# How films with (010) faces compare: electron affinity, ionisation energy and band gap

We calculated the electron affinity, ionisation energy and band gap of 9 films with (010) faces. The method was HSE06, and the program was VASP. The results fill the table below. The structures themselves were not relaxed here. That was done before, with LDA.

```
crystal         crystal structure    film  electron affinity (eV)  ionisation energy (eV)  band gap (eV)
KNO3(010)                    Pnma   5.3 Å                    1.91                   7.424           5.52
TiO2(010)                    Pnma   3.7 Å                    3.72                   8.911           5.19
NbAlO4(010)                  Cmmm   9.7 Å                    5.23                   8.121           2.89
BiSeI(010)                   Pnma   4.2 Å                    3.95                   6.579           2.62
ScInCu2O4(010)               C2/m   8.1 Å                    3.00                   4.947           1.94
AlIn2As2P(010)                 Cm   8.3 Å                    3.68                   5.616           1.94
BaZn2As2(010)                Pnma   8.4 Å                    2.54                   4.008           1.47
In3As2P(010)                 Imm2  19.0 Å                    3.88                   5.283           1.40
Ge5Te4S(010)                   Cm   8.1 Å                    3.86                   4.851           0.99
```

- Sort the crystals by ionisation energy, and the band gap mostly climbs along with it.
- Not every crystal fits. TiO2(010) has a higher ionisation energy than KNO3(010), 8.911 eV against 7.424 eV. Yet its band gap is smaller, 5.19 eV against 5.52 eV.
- On average, the ionisation energy is 7.351 eV for the 4 crystals that contain oxygen, and 5.267 eV for the others.
- TiO2(010) has the highest ionisation energy in the table, at 8.911 eV. BaZn2As2(010) has the lowest, at 4.008 eV.